Using LDA as implemented in VASP 6.6.1, the distance to the site's neighbours and maximum atomic spin moment were computed for 7 nickel-doped crystals. The table summarizes these values.

```
crystal  crystal structure                      defect  mean distance to neighbours (Å)  max. spin moment of an atom (μB)
Co2Pd            CdI2 type  Ni-doped, cell of 27 atoms                            2.533                              1.68
LiAgCl2           I4_1/amd  Ni-doped, cell of 32 atoms                            2.516                              0.81
Fe7Co                Im-3m  Ni-doped, cell of 32 atoms                            2.404                              2.17
MgZnO2                R-3m  Ni-doped, cell of 28 atoms                            2.089                              1.50
RbLiO             P6_3/mmc  Ni-doped, cell of 24 atoms                            1.972                              0.81
Li3FeF6              P-31m  Ni-doped, cell of 30 atoms                            1.929                              4.01
Sr2CuO4             I4/mmm  Ni-doped, cell of 35 atoms                            1.868                              0.18
```

The maximum atomic spin moment does not follow the distance to the site's neighbours in any evident way here.